Crystals of space group P3m1: shear modulus, mean nearest-neighbour distance and density

Let us work through a set of 12 crystals of space group P3m1. Their shear modulus, mean nearest-neighbour distance and density were calculated with UPET at the PET-MAD-S 1.6+D3(BJ) level and are listed below.

\begin{tabular}{lrrr}
\hline
crystal & shear modulus (GPa) & mean nearest-neighbour distance (Å) & density (g/cm³) \\
\hline
Al2InP2N & 39.04 & 2.2403 & 3.7 \\
AlGa2P3 & 49.10 & 2.3512 & 3.6 \\
Al8Te2Se3S3 & 15.71 & 2.4498 & 3.3 \\
Al4GaInAs6 & 36.86 & 2.4617 & 4.4 \\
Zn2BrCl3 & 13.47 & 2.4876 & 4.0 \\
AlTlAsP & 28.65 & 2.4889 & 5.6 \\
Ga2TeSe & 18.28 & 2.4981 & 5.3 \\
MgZnAsI & 12.50 & 2.5417 & 4.3 \\
Hf3Se2S4 & 19.10 & 2.5687 & 6.5 \\
Sn3Se2S4 & 21.59 & 2.6083 & 5.0 \\
YAgSe2 & 13.05 & 2.6630 & 5.7 \\
Ca2BrCl3 & 10.20 & 2.7677 & 2.6 \\
\hline
\end{tabular}

The shear modulus ranges from 10.20 GPa for Ca2BrCl3 up to 49.10 GPa for AlGa2P3. Here the two properties run against each other: where the mean nearest-neighbour distance is larger, the shear modulus is usually lower. Compare Sn3Se2S4 and Zn2BrCl3. Sn3Se2S4 has the larger mean nearest-neighbour distance, 2.6083 Å against 2.4876 Å. But its shear modulus, 21.59 GPa, is higher than the 13.47 GPa of Zn2BrCl3. Al8Te2Se3S3 and Al4GaInAs6 are close in mean nearest-neighbour distance (2.4498 Å and 2.4617 Å) and still differ clearly in shear modulus (15.71 GPa and 36.86 GPa).